These 9 crystals of space group P-6m2 are listed with their minimum optical phonon frequency, elastic constant C33 and density, which we calculated with PET-OMat-S in UPET.

```json
[
  {"crystal": "Ti4AlInC2", "min. optical phonon at Γ (cm⁻¹)": 75.32, "C33 (GPa)": 263.37, "density (g/cm³)": 5.075},
  {"crystal": "Hf4AlInC2", "min. optical phonon at Γ (cm⁻¹)": 45.98, "C33 (GPa)": 244.13, "density (g/cm³)": 10.587},
  {"crystal": "ScIn3C3", "min. optical phonon at Γ (cm⁻¹)": 45.41, "C33 (GPa)": 112.68, "density (g/cm³)": 5.514},
  {"crystal": "NbCo6Mo", "min. optical phonon at Γ (cm⁻¹)": 123.01, "C33 (GPa)": 415.40, "density (g/cm³)": 9.577},
  {"crystal": "TiMoCS", "min. optical phonon at Γ (cm⁻¹)": 89.40, "C33 (GPa)": 313.00, "density (g/cm³)": 6.198},
  {"crystal": "Zr4AlInC2", "min. optical phonon at Γ (cm⁻¹)": 58.59, "C33 (GPa)": 222.11, "density (g/cm³)": 6.136},
  {"crystal": "Cu4Te3Se", "min. optical phonon at Γ (cm⁻¹)": 20.57, "C33 (GPa)": 85.11, "density (g/cm³)": 7.470},
  {"crystal": "Na6SiS", "min. optical phonon at Γ (cm⁻¹)": 60.68, "C33 (GPa)": 40.64, "density (g/cm³)": 1.602},
  {"crystal": "LaY2", "min. optical phonon at Γ (cm⁻¹)": 31.55, "C33 (GPa)": 58.63, "density (g/cm³)": 5.096}
]
```

The highest elastic constant C33 belongs to NbCo6Mo, at 415.40 GPa, and the lowest elastic constant C33 to Na6SiS, at 40.64 GPa. A higher minimum optical phonon frequency usually comes with a higher elastic constant C33 here, with some exceptions. Na6SiS breaks this: its minimum optical phonon frequency is higher than that of ScIn3C3, 60.68 cm⁻¹ against 45.41 cm⁻¹, yet its elastic constant C33 is lower, 40.64 GPa against 112.68 GPa. Swap one element down the group and the elastic constant C33 follows no steady direction: Ti4AlInC2 263.37 GPa, Zr4AlInC2 222.11 GPa, Hf4AlInC2 244.13 GPa.